These 10 crystals of space group R-3m are listed with their densities, which we calculated with HSE12s in the unnamed plane-wave code. The mean atomic mass column comes from the formula alone, not from the calculations.

| crystal | density (g/cm³) | mean atomic mass (u) |
|---|---|---|
| CoPdO2 | 8.2 | 49.3 |
| V2Ir3Ru3 | 15.4 | 122.7 |
| AlGaAu2O4 | 10.1 | 69.3 |
| AlGaAg2O4 | 6.9 | 47.1 |
| Nb2CrMo3 | 9.1 | 87.6 |
| AlGaCu2O4 | 5.8 | 36.0 |
| NiAgO2 | 7.1 | 49.6 |
| NiAuO2 | 10.4 | 71.9 |
| Nb2Cr3Mo | 8.5 | 73.0 |
| Bi | 9.6 | 209.0 |

V2Ir3Ru3 has the highest density in the table, 15.4 g/cm³, while AlGaCu2O4 has the lowest, 5.8 g/cm³. On the whole, the crystals with a higher mean atomic mass are also the ones with a higher density. Compare Nb2CrMo3 and AlGaAu2O4. The mean atomic mass of Nb2CrMo3 is higher (87.6 u against 69.3 u), but its density is lower (9.1 g/cm³ against 10.1 g/cm³). The volume per atom decides it here. For Nb2CrMo3 it is 16.0 Å³, for AlGaAu2O4 only 11.4 Å³. Since density is the mean atomic mass divided by that volume, Nb2CrMo3 ends up less dense even though its atoms are heavier. Swap one element for the next one down the group and the density goes up: AlGaCu2O4 5.8 g/cm³, AlGaAg2O4 6.9 g/cm³, AlGaAu2O4 10.1 g/cm³. The mean density is 8.1 g/cm³ for the 6 crystals that contain oxygen and 10.7 g/cm³ for all the others.